## Calculated lattice parameter a and lattice parameter b for crystals of space group Aem2 that contain sulfur

What you see in the table are the lattice parameter a and lattice parameter b of 8 crystals of space group Aem2 that contain sulfur, calculated with PET-MAD-S 1.6 using UPET.

| crystal | a (Å) | b (Å) |
|---|---|---|
| ZnGa2S4 | 7.52 | 7.51 |
| ZnCu2GeS4 | 7.50 | 7.52 |
| Ag2GePbS4 | 7.31 | 7.57 |
| CdCu2GeS4 | 7.66 | 7.62 |
| AlGaAg2S4 | 8.13 | 7.85 |
| Mg2AlAgS4 | 7.87 | 7.86 |
| GaCuTeS | 8.01 | 7.97 |
| CdAg2SnSe2S2 | 8.51 | 8.61 |

As a rough pattern, crystals with a larger lattice parameter a also tend to have a larger lattice parameter b, though not every pair follows it. ZnGa2S4 and Ag2GePbS4 go against the trend. ZnGa2S4 has the larger lattice parameter a of the two (7.52 Å versus 7.31 Å), but its lattice parameter b of 7.51 Å is smaller than the 7.57 Å we get for Ag2GePbS4. Averaged over the 3 crystals that contain germanium, the lattice parameter a is 7.49 Å. Over the remaining crystals it is 8.01 Å. The lattice parameter a spans from 7.31 Å for Ag2GePbS4 up to 8.51 Å for CdAg2SnSe2S2.